Films with (110) faces compared by mean nearest-neighbour distance and work function

For 15 films with (110) faces, the table gives mean nearest-neighbour distance and work function. The values come from rev-vdW-DF2 calculations that I run in CP2K.

```
crystal	crystal structure	film	mean nearest-neighbour distance (Å)	work function (eV)
HfTiN2(110)	P4/mmm	4.4 Å	2.1145	2.80
Hf2CN(110)	P4/mmm	6.8 Å	2.2311	3.15
CaHg(110)	CsCl type	13.1 Å	3.2370	3.33
LiScAg2(110)	–	10 Å, Li at the surface	2.8451	3.56
ScAg(110)	–	10 Å, Sc at the surface	2.8750	3.82
HfPdBi(110)	I4mm	9.6 Å	2.8083	4.17
ScZnAg2(110)	–	10 Å, Zn at the surface	2.8300	4.30
Ti2AlCu(110)	Pmmm	6.9 Å	2.6484	4.39
ZrAl2Ru3(110)	–	12 Å, Zr at the surface	2.5642	4.55
WSiGe(110)	I4mm	9.2 Å	2.5567	4.67
TiNbGa2(110)	Pmmm	9.1 Å	2.7392	4.86
InP(110)	rock salt	3.9 Å	2.5740	4.93
TiAl2Ru3(110)	–	12 Å, Ti at the surface	2.5583	5.01
AlRu(110)	–	12 Å, Al at the surface	2.5589	5.04
W(110)	bcc	13.4 Å	2.6995	5.07
```

Between the work function and the mean nearest-neighbour distance, this table shows no clear relation. The mean nearest-neighbour distance ranges from 2.1145 Å for HfTiN2(110) up to 3.2370 Å for CaHg(110).